Bismuth-doped crystals that contain silicon: distance to the site's neighbours, gap between filled and empty levels and change in volume per atom

Calculated values of distance to the site's neighbours, gap between filled and empty levels and change in volume per atom for 10 bismuth-doped crystals that contain silicon are collected in the table. The calculations used r2SCAN+rVV10 in the unnamed plane-wave code.

| crystal | crystal structure | defect | mean distance to neighbours (Å) | gap between filled and empty levels (eV) | change in volume (%) |
|---|---|---|---|---|---|
| Si3Ge3Sn2 | Cm | Bi-doped, cell of 32 atoms | 2.72 | 0.00 | 0.983 |
| Si | Cmcm | Bi-doped, cell of 60 atoms | 2.66 | 0.00 | 1.073 |
| CdSiP2 | I-42d | Bi-doped, cell of 40 atoms | 2.76 | 0.00 | 1.249 |
| In2Si2O7 | C2/m | Bi-doped, cell of 33 atoms | 2.37 | 3.56 | 1.746 |
| SiS2 | Ibam | Bi-doped, cell of 48 atoms | 2.59 | 0.38 | 1.949 |
| Si11Ge3 | Cm | Bi-doped, cell of 28 atoms | 2.67 | 0.00 | 2.081 |
| SiO2 | I-42d | Bi-doped, cell of 48 atoms | 2.10 | 0.81 | 2.860 |
| CuSiO3 | Pmma | Bi-doped, cell of 30 atoms | 2.08 | 0.23 | 3.722 |
| WSi2 | P6_222 | Bi-doped, cell of 27 atoms | 2.76 | 0.00 | 4.231 |
| SiN2 | Pa-3 | Bi-doped, cell of 48 atoms | 2.19 | 0.25 | 4.798 |

Taking the 3 crystals that contain oxygen as one group, their mean gap between filled and empty levels is 1.53 eV, against 0.09 eV for the rest. A tendency is clear: where the gap between filled and empty levels is larger, the distance to the site's neighbours is mostly smaller. Bi-doped In2Si2O7 runs against this: its gap between filled and empty levels is larger than that of Bi-doped CuSiO3 (3.56 eV against 0.23 eV), yet its distance to the site's neighbours, 2.37 Å, is larger than the 2.08 Å of Bi-doped CuSiO3.